The values in this table come from HSEsol calculations in VASP and cover the net spin moments per atom of 8 crystals that contain vanadium. The crystal structures come from a prior relaxation with r2SCAN. The formula alone fixes the mean atomic mass, so this column is not a calculated result.

```
crystal            mean atomic mass (u)  net moment per atom (μB)
NbVO4 (Cmmm)                         35                      0.33
NaVMnF6 (P4_2nm)                     27                      0.78
VSn3O8 (Immm)                        45                      0.08
ZrHfNbVO8 (I-4)                      45                      0.17
Hf2TiVO8 (Imm2)                      49                      0.08
VCuCl2F (P2/m)                       41                      0.60
La6TiVO12 (P-62m)                    56                      0.13
VCl (rock salt)                      43                      1.97
```

The table shows a tendency for the net spin moment per atom to decrease as the mean atomic mass increases. The tendency does not hold between VCl and NbVO4: the mean atomic mass is 43 u for VCl and 35 u for NbVO4, but the net spin moment per atom is 1.97 μB for VCl and 0.33 μB for NbVO4, so VCl has the larger net spin moment per atom. Among the 5 crystals that contain oxygen, the mean net spin moment per atom is 0.16 μB, against 1.12 μB for all other entries.